# Films with (10-10) faces, calculated work function and density of states near the Fermi level

VASP calculations with r2SCAN gave the work function and density of states near the Fermi level of the 11 films with (10-10) faces set out in the table. These runs used structures relaxed previously with PBE.

<table>
<tr><th>crystal</th><th>crystal structure</th><th>film</th><th>work function (eV)</th><th>DOS within 0.2 eV of the Fermi level (states/eV per atom)</th></tr>
<tr><td>YRe2(10-10)</td><td>P6_3/mmc</td><td>9.4 Å</td><td>3.11</td><td>0.58</td></tr>
<tr><td>ZrAlNi(10-10)</td><td>P-62m</td><td>17.9 Å</td><td>3.72</td><td>0.57</td></tr>
<tr><td>Ti2CrN3(10-10)</td><td>P-3m1</td><td>10.4 Å</td><td>3.75</td><td>0.39</td></tr>
<tr><td>TiWC2(10-10)</td><td>R-3m</td><td>3.5 Å</td><td>3.92</td><td>0.51</td></tr>
<tr><td>HfTa2O6(10-10)</td><td>P-3m1</td><td>9.4 Å</td><td>4.16</td><td>0.41</td></tr>
<tr><td>TaW2(10-10)</td><td>P-3m1</td><td>3.9 Å</td><td>4.36</td><td>1.09</td></tr>
<tr><td>VMoN2(10-10)</td><td>P-3m1</td><td>7.3 Å</td><td>4.43</td><td>0.64</td></tr>
<tr><td>Al6Cu2Ru(10-10)</td><td>P-3m1</td><td>10.6 Å</td><td>4.45</td><td>0.45</td></tr>
<tr><td>AlIn2P3(10-10)</td><td>P-3m1</td><td>9.9 Å</td><td>4.54</td><td>0.21</td></tr>
<tr><td>Pt2Ge(10-10)</td><td>P-62m</td><td>17.7 Å</td><td>5.10</td><td>0.26</td></tr>
<tr><td>Pd(10-10)</td><td>–</td><td>14 Å, Pd at the surface</td><td>5.19</td><td>2.03</td></tr>
</table>

For work function, the extremes are Pd(10-10) at 5.19 eV and YRe2(10-10) at 3.11 eV, the former being the largest and the latter the smallest in the set. No obvious pattern links the density of states near the Fermi level of these crystals to their work function.